# Computed mean nearest-neighbour distance, effective electron mass and band gap for sheets that contain oxygen

Calculations with PBE in the unnamed code provided the mean nearest-neighbour distance, effective electron mass and band gap of the 9 sheets that contain oxygen listed here.

| crystal | mean nearest-neighbour distance (Å) | electron mass (mₑ) | band gap (eV) |
|---|---|---|---|
| PbSO3 | 1.7112 | 0.9 | 3.5 |
| TaVMoO8 | 1.7663 | 1.2 | 1.5 |
| Pb2SeSO6 | 1.7792 | 1.0 | 3.4 |
| Ta2MoO8 | 1.8198 | 1.2 | 1.9 |
| Ge5SnO6 | 2.0100 | 0.9 | 2.7 |
| Cd5SnO6 | 2.1988 | 0.7 | 0.8 |
| SnPb5O6 | 2.2921 | 0.5 | 2.2 |
| Sr5SnO6 | 2.3190 | 1.4 | 0.7 |
| Ba5SnO6 | 2.4054 | 1.1 | 0.6 |

As a tendency, the mean nearest-neighbour distance is smaller for the crystals with a larger band gap. Ge5SnO6 and TaVMoO8 run against this tendency. The band gap is 2.7 eV for Ge5SnO6 and 1.5 eV for TaVMoO8, but the mean nearest-neighbour distance of Ge5SnO6, 2.0100 Å, is larger than that of TaVMoO8, 1.7663 Å. Averaged over the 3 crystals that contain lead, the band gap is 3.0 eV, compared with 1.4 eV for the rest.